Below are the change in volume per atom and distance to the site's neighbours of 14 point defects in crystals that contain hafnium. The calculations used PBEsol as implemented in VASP.

```
crystal     crystal structure                                                               defect  change in volume (%)  mean distance to neighbours (Å)
HfC                    P6_3mc                                                              6.25% V                  1.35                            1.952
ZrHfO4                  P-4m2                    12.5% Ta, +1.2% biaxial strain in the (001) plane                 -0.84                            1.981
HfWO5                      Pm                                                                20% N                 -0.30                            2.035
HfTiW2O8                 Cmmm                                            N-doped, cell of 24 atoms                  0.09                            2.042
Ba2SrHf3O9               Cmmm                                                              11.1% F                  1.03                            2.074
HfTaC2                   R-3m                                            V-doped, cell of 28 atoms                 -1.12                            2.195
Hf5Al2C3                 R-3m                                                               20% Nb                 -2.69                            2.208
Zr2HfCN2                 P3m1                                            V-doped, cell of 24 atoms                 -1.80                            2.236
Zr2HfTiN4                P2/m                       25% W, +1.2% biaxial strain in the (001) plane                 -1.19                            2.259
Hf6C5                    C2/m                                            B-doped, cell of 33 atoms                  0.70                            2.325
Hf4C3N                  Pm-3m                                                                25% Y                  5.67                            2.331
HfCoBi           half-Heusler                                           Ni-doped, cell of 24 atoms                  0.39                            2.671
Hf3Si2                 P4/mbm                                           Ti-doped, cell of 30 atoms                 -0.80                            2.690
SrHfSb2Te2               Pmm2  S-doped, −0.75% biaxial strain in the (100) plane, cell of 24 atoms                 -0.89                            3.403
```

The change in volume per atom does not follow the distance to the site's neighbours in any clear way here.